Here we look at 16 crystals of space group Pm that contain nitrogen. Their band gap, mean nearest-neighbour distance and density, as listed below, are results of calculations with r2SCAN, performed in the unnamed plane-wave code. The mean atomic mass is included for comparison. It is fixed by the formula and is not a computed result.

```
crystal         mean atomic mass (u)  band gap (eV)  mean nearest-neighbour distance (Å)  density (g/cm³)
TiNb2CN2                          46           0.00                                2.091            6.675
HfW2MoN4                          87           0.00                                2.175           13.781
TaNb7C2N2                         74           0.00                                2.174            8.820
Si4GePbN8                         36           1.91                                1.766            5.067
ZnSnN2                            53           0.00                                2.024            6.465
MgGaInSnN4                        48           0.92                                2.020            5.838
Al2Ga4In2As5N3                    61           0.00                                2.142            5.391
GaIn2B5N8                         29           1.23                                1.610            5.212
AlGaBN3                           25           3.22                                1.721            4.554
AlGa2As2N                         55           0.00                                2.161            5.026
Hf3W3Mo2N8                        87           0.00                                2.190           13.499
YScAlGaN4                         36           2.23                                1.972            4.478
TaWCN                             98           0.00                                2.182           15.182
ZrHfCN                            74           0.00                                2.284            9.971
Ta2WCN2                           98           0.00                                2.076           14.348
SiSn5N8                           52           0.93                                1.947            5.700
```

Of the crystals in the table, ZrHfCN has the largest mean nearest-neighbour distance, 2.284 Å, and GaIn2B5N8 has the smallest, 1.610 Å. In most cases, a crystal whose band gap is larger has a mean nearest-neighbour distance that is smaller. The tendency does not hold for every pair. Compare YScAlGaN4 and GaIn2B5N8: YScAlGaN4 has the larger band gap (2.23 eV against 1.23 eV), while its mean nearest-neighbour distance is larger (1.972 Å against 1.610 Å).